# Calculated band gaps of crystals of space group Amm2 that contain oxygen

The band gaps below were calculated for 10 crystals of space group Amm2 that contain oxygen with r2SCAN, using GPAW. Unlike the other columns, mean atomic mass is taken from the formula rather than calculated.

| crystal | band gap (eV) | mean atomic mass (u) |
|---|---|---|
| ZrNbGe2O6 | 0.000 | 42.5 |
| WMoO5 | 0.000 | 51.4 |
| Sr3HfTaNbO9 | 0.000 | 57.3 |
| CrMoO6 | 1.815 | 30.5 |
| ZrTiSn2O6 | 2.224 | 47.3 |
| Na3TaNb2O9 | 2.607 | 38.6 |
| ZrHfGe2O6 | 2.811 | 51.1 |
| NaTaO3 | 2.857 | 50.4 |
| Ca2NbBiO6 | 3.463 | 47.8 |
| ZrHf6SnO16 | 4.667 | 64.0 |

No clear link between band gap and mean atomic mass appears here.